# Progress table: shear modulus and volume per atom of crystals that contain tantalum

This report covers 16 crystals that contain tantalum. For each of them I calculated the shear modulus and volume per atom with PBE in GPAW 26.7.0, and the table gives the values.

| crystal | shear modulus (GPa) | volume per atom (Å³) |
|---|---|---|
| TaW (Cmmm) | 77 | 17.02 |
| TaAlRu2 (Heusler) | 133 | 14.79 |
| Na2TaNbO6 (P4/mmm) | 108 | 12.56 |
| TaNbW2 (P4/mmm) | 80 | 17.00 |
| TaRuSb (half-Heusler) | 71 | 19.68 |
| Ti3TaC4 (Pm-3m) | 194 | 10.48 |
| TaWMo2 (Heusler) | 116 | 16.35 |
| KTaAg2S4 (I-42m) | 7 | 26.20 |
| Ta3Si4Ge2 (C222) | 128 | 15.26 |
| TaAs (rock salt) | 44 | 18.30 |
| Mg7Ta (Fm-3m) | 30 | 21.03 |
| TaC (rock salt) | 220 | 11.22 |
| TaMo3C4 (Pm-3m) | 173 | 10.61 |
| Ta2NbB6 (R-3m) | 206 | 9.23 |
| HfTaC2 (P4/mmm) | 211 | 11.85 |
| TaAl3 (I4/mmm) | 104 | 15.98 |

TaC comes out with the highest shear modulus in the table, 220 GPa, while the lowest shear modulus, 7 GPa, belongs to KTaAg2S4. On the whole, a smaller volume per atom is mostly found in the crystals whose shear modulus is higher. I note an exception in Ta3Si4Ge2 compared with Na2TaNbO6: its shear modulus is higher (128 GPa versus 108 GPa), while its volume per atom is larger (15.26 Å³ versus 12.56 Å³). The mean shear modulus differs between the two groups, at 200 GPa for the 4 crystals that contain carbon and 92 GPa for all others.